### Ionisation energy and minimum direct gap of films with (11-20) faces that contain tellurium: calculated values

Using GPAW at the HSE06@PBE level, the ionisation energy and minimum direct gap were worked out for 17 films with (11-20) faces that contain tellurium, as the table shows. The atomic positions and cells came from an earlier relaxation with PBE.

```
crystal            crystal structure                    film  ionisation energy (eV)  minimum direct gap (eV)
MgTe(11-20)                 wurtzite                  11.5 Å                   6.323                      3.3
MgCdTe2(11-20)                  P3m1                   4.6 Å                   6.284                      3.2
Mg2ZnTe2S(11-20)                P3m1                   8.7 Å                   6.226                      2.7
Cd2TeS(11-20)                      –  8 Å, Te at the surface                   6.220                      2.6
Cd3TeSe2(11-20)                 P3m1                   6.7 Å                   6.034                      2.1
MgCd2Te3(11-20)                 P3m1                   9.3 Å                   5.932                      2.3
ZnTe(11-20)                 wurtzite                   8.7 Å                   5.872                      2.8
Zn2CdTe3(11-20)                 P3m1                   8.9 Å                   5.753                      2.3
CdPbTeS(11-20)                   R3m                   4.3 Å                   5.744                      3.0
BeTe(11-20)                 wurtzite                  16.0 Å                   5.603                      2.9
CdHgTeS(11-20)                     –  8 Å, Te at the surface                   5.307                      1.4
Pb3TeSeS(11-20)                 P3m1                   8.9 Å                   5.162                      1.8
Al2TeC(11-20)                    R3m                   7.3 Å                   5.146                      1.7
AgSbTeSe(11-20)                 P3m1                   6.4 Å                   5.068                      1.0
GeSn2Te2Se(11-20)               P3m1                   4.3 Å                   5.034                      1.5
GeTe(11-20)                      R3m                   8.4 Å                   4.968                      1.3
NaBiTe2(11-20)                  R-3m                   6.8 Å                   4.867                      0.9
```

Where the minimum direct gap was larger, the ionisation energy was usually higher too. The tendency did not hold for BeTe(11-20) and Cd3TeSe2(11-20). Although BeTe(11-20) had the larger minimum direct gap, 2.9 eV against 2.1 eV, its ionisation energy was lower (5.603 eV against 6.034 eV). The expected order also failed to hold for CdPbTeS(11-20) and Cd2TeS(11-20). It was CdPbTeS(11-20) that had the larger minimum direct gap, 3.0 eV against 2.6 eV, but the ionisation energy of CdPbTeS(11-20) was lower, 5.744 eV against 6.220 eV for Cd2TeS(11-20). At one end of the range was MgTe(11-20), with an ionisation energy of 6.323 eV. At the other was NaBiTe2(11-20), with 4.867 eV. Among the 4 crystals that contain magnesium, the ionisation energy averaged 6.191 eV, against 5.444 eV among the rest.